The table lists the lattice parameter a, formation energy, shear modulus and maximum zone-centre phonon frequency without LO shift of 6 crystals of space group Imma, calculated with MACE-MPA-0+D3(BJ) in MACE 0.3.16.

| crystal | a (Å) | formation energy (eV/atom) | shear modulus (GPa) | max. phonon at Γ, no LO shift (cm⁻¹) |
|---|---|---|---|---|
| ZrSnS4 | 7.20 | -1.046 | 25 | 328.2 |
| MgGaInO4 | 6.07 | -2.205 | 68 | 628.0 |
| MgScGaO4 | 6.04 | -2.908 | 72 | 637.8 |
| ZnAlInO4 | 5.95 | -2.213 | 75 | 636.2 |
| ScZnAlO4 | 5.88 | -2.920 | 81 | 671.4 |
| Si2PbN4 | 5.88 | -0.195 | 129 | 761.6 |

The lowest shear modulus in the table is that of ZrSnS4 (25 GPa), and the highest shear modulus is that of Si2PbN4 (129 GPa). The data show a tendency for the lattice parameter a to be smaller in crystals whose shear modulus is higher.